**Crystals of space group P3m1 that contain selenium: volume per atom and density**

The table lists volume per atom and density for 15 crystals of space group P3m1 that contain selenium. All values were calculated at the Stillinger-Weber level with LAMMPS.

| crystal | volume per atom (Å³) | density (g/cm³) |
|---|---|---|
| Zn2SeS | 21.43 | 4.7 |
| Zn6Hg2SeS7 | 21.47 | 5.3 |
| Zn5CdSe3S3 | 22.18 | 4.8 |
| Zn2HgSeS2 | 22.65 | 5.8 |
| ZnCdSeS | 23.60 | 5.1 |
| Cd8SeS7 | 25.18 | 5.0 |
| Zn4Hg2TeSe5 | 25.19 | 6.5 |
| ZnCd5Se3S3 | 25.21 | 5.3 |
| Zn4Hg4Te3SeS4 | 25.97 | 6.6 |
| ZnHgTeSe | 27.69 | 7.1 |
| Cd5HgSe6 | 27.76 | 6.2 |
| Cd5HgTeSe5 | 28.74 | 6.2 |
| Cd3TeSe2 | 29.68 | 5.8 |
| ZnCd2Te2Se | 29.78 | 5.8 |
| Hg6Te5Se | 32.72 | 8.1 |

Where the density is higher, the volume per atom is usually larger too. Zn4Hg4Te3SeS4 breaks the pattern when set beside ZnCd2Te2Se. Its density is higher (6.6 g/cm³ against 5.8 g/cm³). Its volume per atom, however, is smaller (25.97 Å³ against 29.78 Å³). Mean atomic mass divided by volume per atom gives the density. In u and Å³, this ratio still needs a factor of 1.6605. The result is then in g/cm³. Calculations of this kind do not show whether all of these crystals can be made. Some of them exist only on paper.